### Gap between filled and empty levels and defect formation energy of boron interstitials in crystals that contain boron: calculated values

Calculations with r2SCAN in VASP were made for 8 boron interstitials in crystals that contain boron, and the gap between filled and empty levels and defect formation energy obtained from them are listed below.

```
crystal,crystal structure,defect,gap between filled and empty levels (eV),defect formation energy (eV)
GaBSb2,P-4m2,"B interstitial, cell of 33 atoms",0.02,1.972
Mg3BN3,P4/mmm,"B interstitial, cell of 57 atoms",0.60,2.064
Na3BN2,P2_1/c,"B interstitial, cell of 25 atoms",0.95,2.778
SiB3,Imma,"B interstitial, cell of 33 atoms",0.00,3.652
CaB6,Pm-3m,"B interstitial, cell of 57 atoms",0.00,3.678
B,R-3m,"B interstitial, cell of 49 atoms",0.00,5.065
B5As2P3,R3m,"B interstitial, cell of 41 atoms",0.00,5.248
B6P,R-3m,"B interstitial, cell of 29 atoms",0.00,5.672
```

The values of the defect formation energy spanned the range between the B interstitial in GaBSb2, with 1.972 eV, and the B interstitial in B6P, with 5.672 eV. The defect formation energy and the gap between filled and empty levels largely ran against each other: a higher defect formation energy usually came with a smaller gap between filled and empty levels. An exception was found in the B interstitial in Na3BN2 and the B interstitial in GaBSb2. Although the defect formation energy was higher for the B interstitial in Na3BN2 (2.778 eV) than for the B interstitial in GaBSb2 (1.972 eV), the gap between filled and empty levels of the B interstitial in Na3BN2 was larger: 0.95 eV against 0.02 eV. Each defect was neutral, and its energy was taken relative to the pure elements with which atoms were exchanged.